This table holds calculated values of the minimum optical phonon frequency, formation energy and volume per atom for 9 crystals of space group I4mm that contain oxygen. All calculations used MACE-MPA-0 and were run in MACE 0.3.16.

```
crystal	min. optical phonon at Γ (cm⁻¹)	formation energy (eV/atom)	volume per atom (Å³)
CaTi2PbO6	-50.25	-2.865	13.62
Ca3HfSnO7	-137.35	-2.863	13.99
RbScTiO4	-247.43	-2.798	15.41
Ba3HfSnO7	63.07	-2.903	16.11
BaMgIrO4	-176.33	-1.664	13.86
BaCuSnO4	-127.05	-1.527	14.03
Sr3HfSnO7	42.05	-2.936	14.81
HfSnPb2O6	-78.37	-2.135	14.38
Ba3ZrHfO7	59.66	-3.333	16.46
```

In most cases, the crystal with the higher minimum optical phonon frequency has the lower formation energy. Against the tendency, the formation energy of BaCuSnO4 is higher than that of RbScTiO4 (-1.527 eV/atom against -2.798 eV/atom), even though BaCuSnO4 has the higher minimum optical phonon frequency (-127.05 cm⁻¹ against -247.43 cm⁻¹). If we take only the 5 crystals that contain hafnium, the mean minimum optical phonon frequency is -10.19 cm⁻¹, compared with -150.27 cm⁻¹ for the remaining ones. At the top of the range in minimum optical phonon frequency sits Ba3HfSnO7 with 63.07 cm⁻¹, and at the bottom RbScTiO4 with -247.43 cm⁻¹. For Ca3HfSnO7 -137.35 cm⁻¹, Sr3HfSnO7 42.05 cm⁻¹, Ba3HfSnO7 63.07 cm⁻¹, where one element moves down a group, the minimum optical phonon frequency rises at every step. When checking the phonon table, keep in mind that imaginary frequencies are printed with a minus sign. Finding one shows that the structure is not stable in this form.